Using CP2K and optB88-vdW, we determined the band gap and mean nearest-neighbour distance of 17 sheets that contain zirconium. The table summarizes these results.

| crystal | form | band gap (eV) | mean nearest-neighbour distance (Å) |
|---|---|---|---|
| ZrTe2 | single layer | 0.000 | 2.9278 |
| ZrHfTe2Se2 | 2 layers | 0.000 | 2.7630 |
| ZrHfSn2Se8 | single layer | 0.000 | 2.7158 |
| ZrSe2 | single layer | 0.520 | 2.7122 |
| Zr3Te2Se3S | single layer | 0.000 | 2.7062 |
| Zr2HfTiSe8 | single layer | 0.187 | 2.6436 |
| ZrNbTe2S2 | single layer | 0.000 | 2.6329 |
| ZrHfSe2S2 | 2 layers | 0.712 | 2.5977 |
| ZrS2 | turned 180°, S over S | 1.058 | 2.5774 |
| ZrHfSnSe2S4 | single layer | 0.712 | 2.5640 |
| ZrHfS4 | 2 layers | 1.119 | 2.5545 |
| ZrHfSnSeS5 | single layer | 0.764 | 2.5531 |
| ZrHf2S6 | 2 layers | 1.235 | 2.5518 |
| ZrHfSnS6 | single layer | 1.048 | 2.5303 |
| Zr2PtSnS8 | 2 layers | 1.036 | 2.4800 |
| ZrNCl | single layer | 1.915 | 2.3522 |
| ZrO2 | single layer | 4.421 | 2.1292 |

The 4 crystals that contain tellurium had a mean band gap of 0.000 eV, compared with 1.133 eV for the others. Crystals with a larger band gap mostly showed a smaller mean nearest-neighbour distance. The comparison of ZrSe2 with ZrNbTe2S2 ran counter to this: a band gap of 0.520 eV against 0.000 eV came with a mean nearest-neighbour distance of 2.7122 Å against 2.6329 Å, so the mean nearest-neighbour distance of ZrSe2 was larger.